## Debye temperature, formation energy, estimated Vickers hardness and longitudinal speed of sound for a set of crystals that contain arsenic

The following table gathers calculated Debye temperature, formation energy, estimated Vickers hardness and longitudinal speed of sound for 7 crystals that contain arsenic. The calculations were performed in UPET at the PET-OMat-S+D3(BJ) level.

```
crystal        structure  elastic Debye temperature (K)  formation energy (eV/atom)  estimated Vickers hardness (GPa)  longitudinal speed of sound (km/s)
In6As5N             P31m                          236.7                     -0.1018                                 4                                 4.0
AlIn3SbAsP2           Pm                          255.9                     -0.1478                                 4                                 4.3
Al3In3Sb2As3P       P31m                          268.5                     -0.1964                                 4                                 4.5
Al3SbAs2            C222                          338.4                     -0.2687                                 5                                 5.4
Al3SbAs2          C222_1                          340.9                     -0.2746                                 5                                 5.4
Al3In3As2P4           Cm                          339.5                     -0.3336                                 5                                 5.4
Al2GaAs3              Cc                          357.9                     -0.3685                                 6                                 5.4
```

A higher formation energy tends to go with a lower Debye temperature in this table. Compare Al3SbAs2 (C222_1) with Al3In3As2P4. With -0.2746 eV/atom against -0.3336 eV/atom, Al3SbAs2 (C222_1) has a higher formation energy, yet its Debye temperature of 340.9 K is higher than the 339.5 K of Al3In3As2P4.

The 4 crystals that contain indium have a mean formation energy of -0.1949 eV/atom, the remainder one of -0.3039 eV/atom. At -0.1018 eV/atom, the formation energy of In6As5N is the highest in the table, whereas that of Al2GaAs3, at -0.3685 eV/atom, is the lowest.